# Results for the static permittivity, density, electronic permittivity and minimum optical phonon frequency of crystals that contain cadmium

We calculated the static permittivity, density, electronic permittivity and minimum optical phonon frequency of 7 crystals that contain cadmium with r2SCAN+D4, using the unnamed plane-wave code, and collected the results in the table below.

| crystal | structure | static relative permittivity | density (g/cm³) | electronic relative permittivity | min. optical phonon at Γ (cm⁻¹) |
|---|---|---|---|---|---|
| RbCdF3 | cubic perovskite | 11.6 | 4.95 | 2.31 | 70 |
| CdF2 | fluorite | 7.8 | 6.43 | 2.65 | 228 |
| Ca2CdO3 | P-3m1 | 14.5 | 4.98 | 3.99 | 112 |
| Mg3Zn2CdSe3S3 | P31m | 7.8 | 3.83 | 4.93 | 65 |
| MgZnCd2S4 | Pm | 8.0 | 4.00 | 4.93 | 42 |
| CdS | wurtzite | 8.8 | 4.78 | 5.39 | 41 |
| ZnCd2S3 | Imm2 | 8.9 | 4.65 | 5.50 | 51 |

Crystals with a higher minimum optical phonon frequency mostly showed a higher density as well. The comparison of Mg3Zn2CdSe3S3 with CdS ran counter to this: a minimum optical phonon frequency of 65 cm⁻¹ against 41 cm⁻¹ came with a density of 3.83 g/cm³ against 4.78 g/cm³, so the density of Mg3Zn2CdSe3S3 was lower. The 4 crystals that contain sulfur had a mean density of 4.32 g/cm³, compared with 5.45 g/cm³ for the others.